# Effective electron mass and volume per atom of crystals of space group P-6m2 that contain sulfur

This table summarises the effective electron mass and volume per atom of 12 crystals of space group P-6m2 that contain sulfur. The values are not measured but were calculated with PBE+D3(BJ) in GPAW 26.7.0.

```
crystal  electron mass (mₑ)  volume per atom (Å³)
In4Se3S               0.079                28.248
GaTlS2                0.091                24.538
GaInS2                0.163                23.876
Ga4Se3S               0.167                23.851
Al4Se3S               0.682                23.741
Ga2SeS                0.161                23.177
Al4SeS3               0.533                22.163
Mo2Se3S               0.672                19.055
WSeS                  0.559                18.546
MoSeS                 0.646                18.409
W3MoS8                0.569                17.363
WMo3S8                0.590                17.292
```

The table shows a broad inverse tendency: where the volume per atom is larger, the effective electron mass is usually smaller. Al4Se3S departs from this trend. Its volume per atom is larger than that of WSeS (23.741 Å³ against 18.546 Å³), yet its effective electron mass is larger (0.682 mₑ against 0.559 mₑ). The comparison of Mo2Se3S with W3MoS8 likewise departs from the trend. Here Mo2Se3S exhibits the larger volume per atom (19.055 Å³ versus 17.363 Å³), yet its effective electron mass of 0.672 mₑ is larger than the 0.569 mₑ found for W3MoS8. With a volume per atom of 23.876 Å³, GaInS2 closely matches Al4Se3S (23.741 Å³), but the effective electron mass of GaInS2, 0.163 mₑ, is clearly distinct from the 0.682 mₑ of Al4Se3S. The mean effective electron mass is 0.146 mₑ among the 4 crystals that contain gallium and 0.541 mₑ among those that do not.